Let us work through a set of 10 crystals that contain sodium. Their band gaps were calculated with VASP at the mBJ level and are listed below. Before these calculations, the crystal structures had been relaxed with PBEsol. The mean atomic mass needs no calculation of the electronic structure. The formula is enough to give it.

```
crystal    structure  band gap (eV)  mean atomic mass (u)
NaLiP2Se4         Cm          0.378                 50.97
NaNbS3           R3c          1.045                 42.42
NaInSe2         R-3m          2.103                 73.94
KNaNb2O6      P4/mmm          2.481                 34.39
NaLaTi2O6     P4/mmm          3.075                 35.36
Na2Li2I2O     I4/mmm          4.928                 47.09
Na3Ca2Cl7     I4/mmm          6.438                 33.11
Na4ICl3        Pm-3m          7.312                 40.65
Na2Si2O5      I4_1/a          7.779                 20.24
Na3LiF4        Pm-3m         10.967                 18.99
```

Now compare mean atomic mass with band gap. On the whole, the crystals with a higher mean atomic mass are the ones whose band gap is smaller. Compare Na2Li2I2O and KNaNb2O6. Na2Li2I2O has the higher mean atomic mass, 47.09 u against 34.39 u. But its band gap, 4.928 eV, is larger than the 2.481 eV of KNaNb2O6.